## Calculated band gaps of crystals that contain gallium

Using HSEsol in the unnamed code, we obtain the band gaps of 10 crystals that contain gallium. The table below lists the results. The crystal structures come from an earlier relaxation with PBE+D3(BJ). Unlike the other values, the mean atomic mass follows from the formula and requires no calculation.

| crystal | band gap (eV) | mean atomic mass (u) |
|---|---|---|
| Ga3Tl3TeSe5 (Cm) | 0.448 | 112 |
| Ga3In3TeSe5 (Cm) | 1.086 | 90 |
| Ga3InSe4 (P3m1) | 1.269 | 80 |
| Ga2Ag2Se3S (P3m1) | 0.000 | 78 |
| Ga8Te2Se3S3 (P3m1) | 1.239 | 72 |
| Ga2Cu2Se3S (P3m1) | 0.000 | 67 |
| Ga2SeS (P-6m2) | 1.898 | 63 |
| Ga3InS4 (P3m1) | 2.021 | 57 |
| ZnGa2S4 (R-3m) | 2.021 | 48 |
| GaCuCl4 (P2/m) | 2.256 | 46 |

The 7 crystals that contain selenium have a mean band gap of 0.849 eV, the others a mean of 2.099 eV. On the whole, the band gap falls as the mean atomic mass rises, with some exceptions. The tendency does not hold for Ga3InSe4 and Ga2Cu2Se3S. With 80 u against 67 u, Ga3InSe4 has the higher mean atomic mass, yet its band gap is larger: 1.269 eV against 0.000 eV.